## Silicon vacancies in crystals that contain silicon: defect formation energy, outward shift of the neighbours and maximum shift of a host atom

For 9 silicon vacancies in crystals that contain silicon, the table gives the defect formation energy, outward shift of the neighbours and maximum shift of a host atom as calculated with PET-OMAD-S in UPET 0.3.1.

| crystal | crystal structure | defect | defect formation energy (eV) | mean outward shift of neighbours (Å) | max. shift of a host atom (Å) |
|---|---|---|---|---|---|
| TiNbSi4 | Amm2 | Si vacancy (site 1 of 4), cell of 29 atoms | 0.447 | −0.04 | 0.23 |
| NaAlSi | P4/nmm | Si vacancy, +0.75% biaxial strain in the (001) plane, cell of 23 atoms | 1.263 | −0.07 | 0.07 |
| PtSi | Pnma | Si vacancy, cell of 31 atoms | 1.198 | 0.00 | 0.15 |
| SiSn7 | P3m1 | Si vacancy, cell of 31 atoms | 0.590 | −0.45 | 1.72 |
| ZrTiSi4 | Amm2 | Si vacancy (site 2 of 4), cell of 29 atoms | 1.152 | −0.02 | 0.20 |
| ZrTiSi2 | Pmn2_1 | Si vacancy (next to 2 Si, 3 Ti and 4 Zr), cell of 31 atoms | 2.540 | −0.02 | 0.12 |
| ZrSi2 | Cmcm | Si vacancy (next to 4 Si and 4 Zr), cell of 29 atoms | 1.962 | 0.01 | 0.04 |
| HfTiSi4 | F222 | Si vacancy (14-fold site), cell of 35 atoms | 2.243 | −0.01 | 0.15 |
| Hf2TiWSi8 | C222 | Si vacancy (next to 2 Hf, 9 Si, 2 Ti and 1 W), cell of 23 atoms | 1.804 | −0.09 | 1.20 |

The outward shift of the neighbours and the maximum shift of a host atom run in opposite directions, with a larger outward shift of the neighbours generally going with a smaller maximum shift of a host atom. Compared with the Si vacancy in NaAlSi, the Si vacancy in PtSi has a larger outward shift of the neighbours (0.00 Å against −0.07 Å) but a larger maximum shift of a host atom (0.15 Å against 0.07 Å), contrary to the trend. With 0.01 Å, the Si vacancy in ZrSi2 tops the table in outward shift of the neighbours, and the Si vacancy in SiSn7 comes last with −0.45 Å. We treat the defects as neutral and take the pure elements as the reservoirs for exchanged atoms.